A survey of minimum direct gaps in crystals that contain antimony

The table below lists the calculated minimum direct gaps of 9 crystals that contain antimony, obtained with HSE03 in the unnamed plane-wave code. The crystal structures had been relaxed beforehand with rVV10. Note on the columns: the mean atomic mass is derived from the formula, not from the calculations. Whether each of these crystals can be made is not something calculations like these reveal. Some of them exist only on paper.

```
crystal            mean atomic mass (u)  minimum direct gap (eV)
ScGe2SbTe5 (P3m1)                   106                    0.599
GeBiSbTe4 (R-3m)                    131                    0.656
Ge2Sb2Te5 (P-3m1)                   114                    0.555
Sc3GeSbS7 (P3m1)                     46                    1.501
In3GeSbS7 (P3m1)                     64                    1.247
InGe2SbTe5 (P3m1)                   113                    0.706
SnSb2Te4 (R-3m)                     125                    0.308
Sb2TeSe2 (R-3m)                     106                    0.429
GeBi3SbS7 (P3m1)                     87                    0.909
```

Among these crystals, Sc3GeSbS7 has the largest minimum direct gap at 1.501 eV, while SnSb2Te4 has the smallest at 0.308 eV. Broadly, crystals with a larger minimum direct gap tend to have a lower mean atomic mass. GeBiSbTe4 does not fit this tendency: its minimum direct gap is larger than that of Sb2TeSe2 (0.656 eV against 0.429 eV), yet its mean atomic mass is higher (131 u against 106 u). Splitting the table helps here: the 3 crystals that contain sulfur average 1.219 eV in minimum direct gap, the remaining ones 0.542 eV.